**Gap between filled and empty levels and maximum atomic spin moment of point defects in crystals that contain barium**

The table below lists the gap between filled and empty levels and maximum atomic spin moment of 8 point defects in crystals that contain barium, all calculated with optB88-vdW in SIESTA 5.4.2. For the crystal structures we relied on a previous relaxation done with PBEsol.

| crystal | crystal structure | defect | gap between filled and empty levels (eV) | max. spin moment of an atom (μB) |
|---|---|---|---|---|
| BaHCl | P4/nmm | H interstitial, cell of 25 atoms | 0.442 | 0.18 |
| BaO2 | I4/mmm | Ba vacancy, cell of 23 atoms | 0.000 | 0.19 |
| BaNiO3 | P6_3mc | Au-doped, cell of 30 atoms | 0.000 | 0.32 |
| Ba2Hf7O16 | R-3 | Hf vacancy (6-fold site), cell of 24 atoms | 0.000 | 0.51 |
| BaB2S4 | Cc | B-on-S antisite (site 1 of 4), cell of 28 atoms | 0.412 | 0.55 |
| Ba3ZrTi2O9 | Cmm2 | N-doped, cell of 30 atoms | 0.580 | 0.63 |
| BaZrO3 | cubic perovskite | V-doped, cell of 40 atoms | 0.183 | 0.88 |
| BaLa2MnS5 | I4/mcm | Lu-doped, cell of 36 atoms | 0.225 | 3.93 |

Of all the crystals in the table, Lu-doped BaLa2MnS5 has the largest maximum atomic spin moment (3.93 μB) and the H interstitial in BaHCl the smallest (0.18 μB). Knowing the maximum atomic spin moment of a crystal in this table does not tell us much about its gap between filled and empty levels.